Density of states near the Fermi level, minimum optical phonon frequency and maximum zone-centre phonon frequency without LO shift in a set of crystals that contain silicon

This table covers density of states near the Fermi level, minimum optical phonon frequency and maximum zone-centre phonon frequency without LO shift for 7 crystals that contain silicon. The numbers come from calculations. They were run in CP2K with rev-vdW-DF2.

| crystal | structure | DOS within 0.2 eV of the Fermi level (states/eV per atom) | min. optical phonon at Γ (cm⁻¹) | max. phonon at Γ, no LO shift (cm⁻¹) |
|---|---|---|---|---|
| PdPtSi | half-Heusler | 0.5 | 173.64 | 321.9 |
| Zr2Si | R-3m | 0.4 | 177.01 | 373.2 |
| CoSi2 | fluorite | 0.4 | 328.00 | 330.7 |
| SiTeH2 | P4/mmm | 0.3 | 39.39 | 1152.5 |
| Si3Sn4C | Pm | 0.3 | 33.40 | 713.3 |
| SiH2S | P4/mmm | 0.2 | -111.94 | 1394.5 |
| Si3Ge5Pb2 | I-4m2 | 0.1 | 29.15 | 355.7 |

The top value of the density of states near the Fermi level belongs to PdPtSi: 0.5 states/eV per atom. The bottom value belongs to Si3Ge5Pb2: 0.1 states/eV per atom. There is a trend here. Where the minimum optical phonon frequency is higher, the density of states near the Fermi level is mostly higher as well. Not every pair fits. CoSi2 has the higher minimum optical phonon frequency, 328.00 cm⁻¹ compared with 173.64 cm⁻¹ for PdPtSi. Its density of states near the Fermi level, 0.4 states/eV per atom, is lower than the 0.5 states/eV per atom of PdPtSi. The table lists frequencies as negative numbers in some rows. By convention, a negative value marks an imaginary frequency. So the structure is not stable in this form.